The table lists degree of spin polarisation near the Fermi level, minimum optical phonon frequency and density of states near the Fermi level for 6 crystals that contain vanadium, calculated at the PBEsol level with the unnamed plane-wave code.

```
crystal   structure  degree of spin polarisation (%)  min. optical phonon at Γ (cm⁻¹)  DOS within 0.2 eV of the Fermi level (states/eV per atom)
Ba2VMnO6     P4/mmm                             19.9                           −177.6                                                        0.2
NbVO4         P-4m2                             84.4                           −153.4                                                        0.3
VO2        P4_2/mnm                             82.2                           −245.3                                                        0.5
VTl2CS        P-6m2                             62.7                             34.7                                                        0.6
VMnB2          Amm2                             34.5                            258.0                                                        0.7
HfNbV2N4     P4/mmm                             19.6                            −48.1                                                        0.7
```

The 3 crystals that contain oxygen have a mean density of states near the Fermi level of 0.3 states/eV per atom, against 0.7 states/eV per atom for the rest. Where the minimum optical phonon frequency is higher, the density of states near the Fermi level is usually higher too. One departure: Ba2VMnO6 exceeds VO2 in minimum optical phonon frequency (−177.6 cm⁻¹ against −245.3 cm⁻¹), while its density of states near the Fermi level of 0.2 states/eV per atom is lower than the 0.5 states/eV per atom of VO2. The table reports imaginary phonon frequencies as negative values. Any such value means the structure is not stable in this form.